# Properties of crystals of space group I-4m2 that contain selenium: formation energies

The table below lists the formation energies of 17 crystals of space group I-4m2 that contain selenium, calculated with PET-OMAD-S in UPET 0.3.1. As a quantity determined by the formula, the mean atomic mass is not among the calculated results.

| crystal | formation energy (eV/atom) | mean atomic mass (u) |
|---|---|---|
| Zn5SeS4 | -0.79 | 53 |
| Zn4BeSe5 | -0.69 | 67 |
| Sc2GeSe4 | -1.22 | 68 |
| Zn4CdSe5 | -0.64 | 77 |
| ZnBeTeSe | -0.50 | 70 |
| ZrHfSe4 | -1.20 | 98 |
| Hg5TeSe4 | -0.18 | 145 |
| ZnCd2SeS2 | -0.65 | 72 |
| ZnPb4Se5 | -0.32 | 129 |
| Cd5TeSe4 | -0.52 | 101 |
| BeHg2SeS2 | -0.40 | 92 |
| Zn5TeSe4 | -0.61 | 77 |
| Zn5Se4S | -0.70 | 67 |
| Mg5Te3Se2 | -0.97 | 66 |
| MgScSe2I | -1.22 | 71 |
| Be5SeS4 | -1.05 | 25 |
| Zn5Te3Se2 | -0.49 | 87 |

For the series Zn5TeSe4 -0.61 eV/atom, Cd5TeSe4 -0.52 eV/atom, Hg5TeSe4 -0.18 eV/atom, whose members differ only in one element taken from successive periods of the same group, the formation energy increases at every step. Across the table, the formation energy is usually higher where the mean atomic mass is higher. The tendency does not hold for ZrHfSe4 and ZnBeTeSe: ZrHfSe4 has the higher mean atomic mass of the two, 98 u against 70 u, but its formation energy, -1.20 eV/atom, is lower than that of ZnBeTeSe, -0.50 eV/atom. MgScSe2I likewise departs from the trend. Its mean atomic mass (71 u) is higher than that of Zn5SeS4 (53 u), while its formation energy, at -1.22 eV/atom, is lower than the -0.79 eV/atom of Zn5SeS4.